For each of 9 point defects in crystals that contain silver, the table gives the maximum gap near the Fermi level, distance to the site's neighbours and change in volume per atom as calculated with PBE in VASP.

```
crystal     crystal structure                      defect  max. gap near the Fermi level (eV)  mean distance to neighbours (Å)  change in volume (%)
Ag2PbO2                  C2/c                      25% Mg                                 1.1                             2.04                   2.1
Cs2InAgBr6             I4/mmm   I-doped, cell of 30 atoms                                 0.3                             2.91                   1.7
NaAgN2O4                   Cm                     12.5% C                                 0.9                             1.24                   1.7
Ag3BO3                   R-3c  Hg-doped, cell of 28 atoms                                 0.9                             2.47                   1.4
KAg2SbS4                I-42m  Cd-doped, cell of 32 atoms                                 0.7                             2.61                   1.3
NaTa2AgS6                C2/m  Hf-doped, cell of 30 atoms                                 0.2                             2.63                   0.5
Ag4Br3Cl                Pm-3m  Li-doped, cell of 32 atoms                                 0.7                             2.81                  -0.5
LaAgO2                   R-3m  Hf-doped, cell of 28 atoms                                 2.4                             2.13                  -3.3
InAgO2                   R-3m                      25% Mg                                 0.9                             2.15                  -4.5
```

Crystals with a larger maximum gap near the Fermi level mostly have a smaller distance to the site's neighbours. Hf-doped LaAgO2 does not follow this: its maximum gap near the Fermi level is larger than that of NaAgN2O4 with 12.5% C (2.4 eV against 0.9 eV), yet its distance to the site's neighbours is larger (2.13 Å against 1.24 Å). Of the crystals in the table, Hf-doped LaAgO2 has the largest maximum gap near the Fermi level, at 2.4 eV, and Hf-doped NaTa2AgS6 has the smallest maximum gap near the Fermi level, at 0.2 eV. The 5 crystals that contain oxygen have a mean maximum gap near the Fermi level of 1.2 eV, the others a mean of 0.5 eV.